### Calculated values of minimum optical phonon frequency, density and maximum zone-centre phonon frequency without LO shift for crystals of space group R3m

Using MACE 0.3.16 with MACE-MPA-0+D3(BJ), I obtained the minimum optical phonon frequency, density and maximum zone-centre phonon frequency without LO shift of 9 crystals of space group R3m, listed in the table below.

| crystal | min. optical phonon at Γ (cm⁻¹) | density (g/cm³) | max. phonon at Γ, no LO shift (cm⁻¹) |
|---|---|---|---|
| WS2 | 276 | 7.765 | 428.41 |
| CsLiTaNbO6 | 72 | 6.175 | 853.93 |
| Zn3CdO4 | 42 | 5.881 | 567.67 |
| InCdSbS | 34 | 5.271 | 268.57 |
| GaSe | 58 | 5.022 | 292.48 |
| Ga4SbAsP2 | 43 | 4.892 | 364.80 |
| AlInSbP | 49 | 4.533 | 427.77 |
| Al6GaSb7 | 27 | 4.449 | 299.21 |
| RbNaCl2O8 | -129 | 2.482 | 1119.05 |

The lowest density in this set is that of RbNaCl2O8 (2.482 g/cm³), and the highest is that of WS2 (7.765 g/cm³). There is a general tendency for the minimum optical phonon frequency to be higher when the density is higher. The tendency does not hold for InCdSbS and AlInSbP. The density of InCdSbS is higher (5.271 g/cm³, against 4.533 g/cm³ for AlInSbP). Its minimum optical phonon frequency is lower (34 cm⁻¹, against 49 cm⁻¹).

Negative entries in the phonon table stand for imaginary frequencies. Where one appears, I take it to mean that the structure is not stable as given.